## A table of density, degree of spin polarisation near the Fermi level and volume per atom for crystals of three elements

Below are 9 crystals of three elements. For each one the table gives the density, degree of spin polarisation near the Fermi level and volume per atom, as calculated with BEEF-vdW in VASP.

```
crystal	structure	density (g/cm³)	degree of spin polarisation (%)	volume per atom (Å³)
Fe2CoGe	F-43m	8.6	1	11.739
Ga4CoIr3	Im-3m	13.6	42	13.977
Fe2PdPt5	I4/mmm	16.3	43	15.159
Fe2CoSi	F-43m	7.5	45	11.047
GaFe2Co	F-43m	8.4	45	11.927
Fe2CoPb	F-43m	10.8	49	14.519
ZnFeCo2	Heusler	8.5	53	11.737
FeNiP	P-62m	7.3	63	11.024
SrCo2O3	Cmmm	5.2	71	13.551
```

A higher density mostly comes with a lower degree of spin polarisation near the Fermi level in this table, though not in every case. Counterexample: Fe2PdPt5, density 16.3 g/cm³, degree of spin polarisation near the Fermi level 43 %, against Fe2CoGe, density 8.6 g/cm³, degree of spin polarisation near the Fermi level 1 %. The density is higher for Fe2PdPt5, the degree of spin polarisation near the Fermi level higher. The table spans degree of spin polarisation near the Fermi level values from 1 % for Fe2CoGe up to 71 % for SrCo2O3.